Computed densities of states near the Fermi level for crystals of space group C2/m that contain tungsten

We calculated the densities of states near the Fermi level of 7 crystals of space group C2/m that contain tungsten. The method was PBE+rVV10L. The calculations ran in VASP 6.6.1. Structure relaxation was done separately, with PBEsol. Note the difference between the columns. The mean atomic mass follows from the formula, not from the calculations.

| crystal | mean atomic mass (u) | DOS within 0.2 eV of the Fermi level (states/eV per atom) |
|---|---|---|
| WP2 | 81.9 | 0.3 |
| Nb2W5 | 157.9 | 0.4 |
| W3Mo2 | 148.7 | 0.5 |
| Zr2Cr2ReW | 109.4 | 0.6 |
| Zr2Ta2ReW | 152.4 | 0.6 |
| Zr2Nb2ReW | 123.1 | 0.6 |
| Zr2V2ReW | 109.1 | 0.8 |

The highest density of states near the Fermi level in the table belongs to Zr2V2ReW, at 0.8 states/eV per atom. The lowest belongs to WP2, at 0.3 states/eV per atom. Compare the mean atomic mass with the density of states near the Fermi level. No clear pattern appears.